### Calculated work function and mean nearest-neighbour distance, films with (100) faces that contain boron

For 11 films with (100) faces that contain boron, the work function and mean nearest-neighbour distance were calculated with PBEsol in the unnamed plane-wave code and collected in the table below.

```
crystal,crystal structure,film,work function (eV),mean nearest-neighbour distance (Å)
CoNiB2(100),Pmn2_1,5.9 Å,5.3,1.91
Ir2Ru3B10(100),–,"7 Å, Ir at the surface",5.3,1.88
RuB2(100),Pmmn,14.2 Å,5.1,1.90
Co2Ru3B10(100),–,"7 Å, Co at the surface",5.1,1.85
VCoB2(100),I-4m2,4.4 Å,4.7,1.92
V2Mn5Fe3B10(100),–,"7 Å, V at the surface",4.4,1.93
Ti3MnB2C2(100),–,"9 Å, Mn at the surface",4.4,1.96
CoB(100),Pnma,10.2 Å,4.4,1.93
YNi2B2C(100),I4/mmm,5.3 Å,4.2,1.82
LaNiBP(100),P4/nmm,10.1 Å,3.5,2.15
CaPdBN(100),P4/nmm,16.8 Å,3.3,1.83
```

The 3 crystals that contain ruthenium averaged 5.2 eV in work function, while all other crystals averaged 4.3 eV. Across these crystals, the work function and the mean nearest-neighbour distance varied without any clear relation to each other.